The following table covers 11 crystals that contain oxygen. Their minimum direct gaps are not measured values but results of HSE06@PBE calculations that I carried out with GPAW 26.7.0. The crystal structures were relaxed beforehand with a different method, PBE. The column of mean atomic masses is derived from the formulas alone.

| crystal | structure | mean atomic mass (u) | minimum direct gap (eV) |
|---|---|---|---|
| Ta2O5 | Pbam | 63.13 | 4.8 |
| HfSnO4 | Pmn2_1 | 60.20 | 3.8 |
| SrZr2SnO6 | Amm2 | 48.48 | 4.6 |
| KLi2AuO2 | Imm2 | 46.99 | 2.3 |
| ZrHfSiGeO8 | I-4m2 | 41.54 | 6.6 |
| LiNbGeO5 | Pnma | 31.56 | 5.7 |
| LiNb2HO6 | R3 | 28.98 | 5.1 |
| LiGaO2 | Pna2_1 | 27.17 | 4.8 |
| CaSO4 | F-43m | 22.69 | 6.6 |
| MgSiO3 | P2_1/c | 20.08 | 6.5 |
| SiO2 | P4_12_12 | 20.03 | 7.3 |

The minimum direct gap is largest for SiO2 and smallest for KLi2AuO2, with values of 7.3 eV and 2.3 eV. Where one crystal has a larger minimum direct gap than another, its mean atomic mass is in most cases lower.

Ta2O5 does not fit this tendency: its minimum direct gap is larger than that of KLi2AuO2 (4.8 eV against 2.3 eV), yet its mean atomic mass is higher (63.13 u against 46.99 u). ZrHfSiGeO8 and LiGaO2 form another exception. In my results the minimum direct gap of ZrHfSiGeO8 is 6.6 eV and that of LiGaO2 is 4.8 eV, making it the larger minimum direct gap of the two. The mean atomic mass of ZrHfSiGeO8, however, is 41.54 u, which is higher than the 27.17 u found for LiGaO2. Averaged over the 3 crystals that contain silicon, the minimum direct gap is 6.8 eV. For the rest of the table, the mean is 4.7 eV.